Calculations with MACE-MPA-0 in MACE supply the density and elastic constant C13 of the 12 crystals of space group P4mm gathered in the following table. As for the mean atomic mass, it follows from the formula and involves no calculation.

<table>
<tr><th>crystal</th><th>density (g/cm³)</th><th>C13 (GPa)</th><th>mean atomic mass (u)</th></tr>
<tr><td>MnNi3Pt3Ru</td><td>14.01</td><td>179.56</td><td>114.67</td></tr>
<tr><td>NiPtRu2</td><td>13.81</td><td>165.88</td><td>113.98</td></tr>
<tr><td>NbCr2WN2</td><td>10.24</td><td>154.09</td><td>68.13</td></tr>
<tr><td>TiNi3Ru3Mo</td><td>9.77</td><td>184.15</td><td>77.89</td></tr>
<tr><td>MoSiGe</td><td>7.51</td><td>101.40</td><td>65.55</td></tr>
<tr><td>AlCoCu2</td><td>7.41</td><td>135.13</td><td>53.25</td></tr>
<tr><td>TiAlNiRu</td><td>7.20</td><td>125.25</td><td>58.65</td></tr>
<tr><td>PbTiO3</td><td>6.97</td><td>44.08</td><td>60.61</td></tr>
<tr><td>ZrFeBC</td><td>6.46</td><td>115.15</td><td>42.47</td></tr>
<tr><td>Al2NiCu</td><td>5.64</td><td>91.44</td><td>44.05</td></tr>
<tr><td>LaB5P</td><td>4.47</td><td>88.23</td><td>31.99</td></tr>
<tr><td>Ti2Al3Co</td><td>4.40</td><td>119.56</td><td>39.27</td></tr>
</table>

Of the crystals listed, TiNi3Ru3Mo has the highest elastic constant C13, 184.15 GPa, and PbTiO3 the lowest, 44.08 GPa. Crystals with a higher density mostly have a higher elastic constant C13 as well. For PbTiO3, the density of 6.97 g/cm³ exceeds the 4.40 g/cm³ of Ti2Al3Co, yet its elastic constant C13 is lower, 44.08 GPa against 119.56 GPa, contrary to the trend. Another counterexample involves NiPtRu2 and TiNi3Ru3Mo. The density of NiPtRu2 is higher, at 13.81 g/cm³ against 9.77 g/cm³ for TiNi3Ru3Mo, whereas its elastic constant C13, 165.88 GPa, is lower than that of TiNi3Ru3Mo, 184.15 GPa.